The longitudinal speed of sound and elastic constant C44 of crystals that contain yttrium

Below, 15 crystals that contain yttrium are compared by their longitudinal speed of sound and elastic constant C44, each calculated with MACE-MPA-0 as implemented in MACE 0.3.16.

| crystal | longitudinal speed of sound (km/s) | C44 (GPa) |
|---|---|---|
| YSc2AlN4 (P4/mmm) | 8.7 | 129.02 |
| Y2Sc2AlN5 (R3m) | 8.3 | 118.86 |
| YScTi2O6 (P-3m1) | 7.5 | 67.59 |
| YSc2InN4 (R-3m) | 7.5 | 94.20 |
| LuYAl2O6 (P4/mmm) | 7.4 | 142.29 |
| Y2ScAlO6 (P-6m2) | 7.3 | 95.81 |
| YScGaN3 (P3m1) | 6.9 | 74.55 |
| Y2AlInO6 (R3) | 6.8 | 68.29 |
| YSc2In2N5 (R-3m) | 6.7 | 82.29 |
| YAlAsN (P3m1) | 5.0 | 7.94 |
| YGa3 (Cu3Au type) | 4.3 | 46.12 |
| Y2Ga5In (I4/mmm) | 4.2 | 44.62 |
| Y2Te2S (P-6m2) | 3.8 | 8.94 |
| YIn3 (Cu3Au type) | 3.7 | 36.77 |
| YPb3 (Cu3Au type) | 2.5 | 17.55 |

Looking down the table, the crystals with a higher elastic constant C44 mostly show a higher longitudinal speed of sound as well. Still, there are departures from the trend, such as YSc2In2N5 and YScTi2O6. Here YSc2In2N5 has the higher elastic constant C44, at 82.29 GPa against 67.59 GPa, while its longitudinal speed of sound is lower, at 6.7 km/s against 7.5 km/s.

Among these crystals, LuYAl2O6 has the highest elastic constant C44 at 142.29 GPa, while YAlAsN has the lowest at 7.94 GPa. Splitting the table helps here: the 7 crystals that contain scandium average 94.62 GPa in elastic constant C44, the remaining ones 46.56 GPa.